Computed isotopically pure lattice thermal conductivity at 300 K and effective hole mass for a set of crystals of space group I-42d

The following table contains calculated isotopically pure lattice thermal conductivity at 300 K and effective hole mass for 9 crystals of space group I-42d. All calculations used r2SCAN and were run in the unnamed plane-wave code.

| crystal | lattice thermal conductivity at 300 K, single isotopes (W/(m K)) | hole mass (mₑ) |
|---|---|---|
| MgHgTe2 | 1.0 | 0.267 |
| CdSiAs2 | 8.1 | 0.158 |
| MgHgS2 | 1.3 | 0.571 |
| ZnBeS2 | 20.9 | 0.607 |
| CdSiP2 | 13.7 | 0.288 |
| ZnGeAs2 | 20.4 | 0.091 |
| In2AsP | 39.6 | 0.100 |
| MgCdO2 | 13.6 | 1.021 |
| Zn2TeSe | 11.6 | 0.298 |

The values of isotopically pure lattice thermal conductivity at 300 K span the interval between 1.0 W/(m K), for MgHgTe2, and 39.6 W/(m K), for In2AsP. The effective hole mass and the isotopically pure lattice thermal conductivity at 300 K do not appear to be correlated in any obvious way for these crystals.